## Films with (10-11) faces: density of states near the Fermi level, work function and mean nearest-neighbour distance

Using VASP 6.6.1 and r2SCAN, I worked out the density of states near the Fermi level, work function and mean nearest-neighbour distance of 15 films with (10-11) faces. The results are gathered in the table.

```
crystal             crystal structure                    film  DOS within 0.2 eV of the Fermi level (states/eV per atom)  work function (eV)  mean nearest-neighbour distance (Å)
CdIr4(10-11)                     R-3m                   9.5 Å                                                        1.1                 4.8                                 2.65
Y2C(10-11)                       R-3m                  12.2 Å                                                        0.8                 2.9                                 2.42
LaAu2(10-11)                   P6/mmm                   8.1 Å                                                        0.7                 3.3                                 2.87
Ba2N(10-11)                      R-3m                  10.1 Å                                                        0.5                 2.0                                 2.65
MoB2(10-11)                    P6/mmm                   8.2 Å                                                        0.5                 4.9                                 1.89
RhPb(10-11)                    P6/mmm                  12.1 Å                                                        0.4                 4.2                                 2.67
BaSi2(10-11)                   P6/mmm                  14.5 Å                                                        0.4                 3.1                                 2.70
GeSb2Te2Se2(10-11)               R-3m                   7.1 Å                                                        0.4                 4.6                                 2.63
Ca2N(10-11)                      R-3m                   9.1 Å                                                        0.3                 2.4                                 2.36
VB2(10-11)                          –   8 Å, V at the surface                                                        0.3                 4.6                                 1.87
HfVB4(10-11)                        –  8 Å, Hf at the surface                                                        0.3                 3.7                                 1.89
TaVB4(10-11)                        –  8 Å, Ta at the surface                                                        0.3                 4.3                                 1.88
Ag(10-11)                        R-3m                  12.3 Å                                                        0.3                 4.4                                 2.87
Al(10-11)                        R-3m                  17.5 Å                                                        0.2                 4.2                                 2.60
AlAg4(10-11)                     R-3m                   7.5 Å                                                        0.2                 4.2                                 2.74
```

Here the work function and the mean nearest-neighbour distance appear to go their own ways.